The table below lists the density of states near the Fermi level and formation energy of 6 crystals that contain tin, all calculated with revPBE in Quantum ESPRESSO 7.5.

| crystal | DOS within 0.2 eV of the Fermi level (states/eV per atom) | formation energy (eV/atom) |
|---|---|---|
| Zr6SiSnB (P-6) | 0.691 | -0.53 |
| Ti6SiSnB (P-6) | 0.648 | -0.51 |
| Hf6SiSnB (P-6) | 0.493 | -0.47 |
| Sc6SiSnB (P-6) | 1.544 | -0.43 |
| Cr6SiSnB (P-6) | 0.969 | 0.04 |
| GeSn2C (P-4m2) | 0.184 | 0.64 |

Knowing the formation energy of a crystal here tells us little about its density of states near the Fermi level, since the two do not appear to be related in any clear way. No simple group trend appears in Ti6SiSnB 0.648 states/eV per atom, Zr6SiSnB 0.691 states/eV per atom, Hf6SiSnB 0.493 states/eV per atom: as one element moves down its group, the density of states near the Fermi level does not change monotonically.